### Lattice thermal conductivity at 300 K, formation energy and mean nearest-neighbour distance across crystals that contain zinc

For 21 crystals that contain zinc, I give the lattice thermal conductivity at 300 K, formation energy and mean nearest-neighbour distance below. These are calculated values, obtained with r2SCAN as implemented in the unnamed plane-wave code. Unlike the other columns, the mean atomic mass follows from the formula alone.

| crystal | lattice thermal conductivity at 300 K (W/(m K)) | mean atomic mass (u) | formation energy (eV/atom) | mean nearest-neighbour distance (Å) |
|---|---|---|---|---|
| Zn2SiGeSb4 (I-4) | 17.19 | 89.8 | -0.04 | 2.61 |
| ZnAu2GeTe4 (I-4) | 0.34 | 130.3 | -0.16 | 2.67 |
| Cu2ZnSnSe4 (I-4) | 7.08 | 78.4 | -0.47 | 2.44 |
| ZnHgSe2 (Pmn2_1) | 1.16 | 106.0 | -0.54 | 2.50 |
| ZnCdTe2 (Pmc2_1) | 5.56 | 108.2 | -0.55 | 2.70 |
| Zn3CdTe4 (Pmm2) | 7.67 | 102.4 | -0.56 | 2.67 |
| ZnGaAgSe3 (Cm) | 2.49 | 80.0 | -0.62 | 2.45 |
| ZnGaCuSe3 (Cm) | 8.18 | 72.6 | -0.65 | 2.40 |
| Zn3TeSeS (Imm2) | 12.12 | 72.5 | -0.76 | 2.45 |
| Mg2ZnCdTe4 (P3m1) | 5.26 | 92.1 | -0.79 | 2.75 |
| Zn5HgSe2S4 (P3m1) | 2.87 | 67.8 | -0.80 | 2.36 |
| Zn3CdSe4 (P-4m2) | 7.75 | 78.1 | -0.81 | 2.48 |
| ZnCd3S4 (P3m1) | 8.20 | 66.4 | -0.84 | 2.46 |
| Zn5Cd2S7 (R3m) | 8.90 | 55.4 | -0.92 | 2.36 |
| MgZn3Se4 (P3m1) | 12.82 | 67.0 | -0.99 | 2.47 |
| MgZnSe2 (Pmc2_1) | 12.63 | 61.9 | -1.14 | 2.48 |
| Zn2CdO3 (P3m1) | 10.31 | 48.5 | -1.44 | 1.99 |
| Zn3CdO4 (P-4m2) | 15.62 | 46.6 | -1.49 | 2.00 |
| InGaZnO4 (Imma) | 13.94 | 44.8 | -1.85 | 2.02 |
| Mg3ZnGe2O8 (R-3m) | 18.91 | 29.4 | -2.36 | 1.86 |
| Mg3ZnSi2O8 (R-3m) | 14.77 | 23.0 | -2.81 | 1.78 |

The lattice thermal conductivity at 300 K is highest for Mg3ZnGe2O8 and lowest for ZnAu2GeTe4, at 18.91 W/(m K) and 0.34 W/(m K) respectively. I see a tendency for a higher lattice thermal conductivity at 300 K to go with a lower mean atomic mass. It is not without exceptions. Compare Zn2SiGeSb4 with ZnCd3S4: Zn2SiGeSb4 has the higher lattice thermal conductivity at 300 K (17.19 W/(m K) versus 8.20 W/(m K)), but a mean atomic mass (89.8 u) that is higher than that of ZnCd3S4 (66.4 u). A second exception: Zn3CdTe4 has the higher lattice thermal conductivity at 300 K (7.67 W/(m K) against 2.87 W/(m K) for Zn5HgSe2S4), yet its mean atomic mass is higher (102.4 u against 67.8 u). For the 5 entries that contain oxygen, the mean lattice thermal conductivity at 300 K comes to 14.71 W/(m K). For the others it is 7.51 W/(m K).